The table below covers 8 point defects in crystals that contain magnesium. For each one it gives the maximum atomic spin moment and maximum gap near the Fermi level as I computed them with HSE06@PBE in GPAW 26.7.0. The crystal structures come from a prior PBE+D3(BJ) relaxation.

| crystal | crystal structure | defect | max. spin moment of an atom (μB) | max. gap near the Fermi level (eV) |
|---|---|---|---|---|
| Mg2BrCl3 | P3m1 | Cl vacancy (site 3 of 3), cell of 23 atoms | 0.03 | 2.65 |
| MgCl2 | CdI2 type | Cl vacancy, cell of 26 atoms | 0.03 | 3.82 |
| MgPbI4 | P-3m1 | I vacancy (next to 3 Pb), cell of 23 atoms | 0.10 | 1.60 |
| MgPb3I8 | P2/m | H interstitial, cell of 25 atoms | 0.17 | 1.38 |
| Mg3Cl5F | P3m1 | Cl interstitial, cell of 37 atoms | 0.25 | 3.66 |
| MgBr2 | CdI2 type | Se-doped, −0.5% biaxial strain in the (0001) plane, cell of 27 atoms | 0.32 | 3.49 |
| MgCdCl4 | C2/m | Sb-doped, cell of 36 atoms | 0.34 | 2.54 |
| MgZnCl4 | C2/m | 25% Ga | 0.34 | 2.97 |

I get the largest maximum gap near the Fermi level for the Cl vacancy in MgCl2, 3.82 eV, and the smallest maximum gap near the Fermi level for the H interstitial in MgPb3I8, 1.38 eV. I can't see any clear relation between the maximum gap near the Fermi level and the maximum atomic spin moment in this table. The mean maximum gap near the Fermi level is 3.13 eV among the 5 crystals that contain chlorine, against 2.16 eV among those that don't.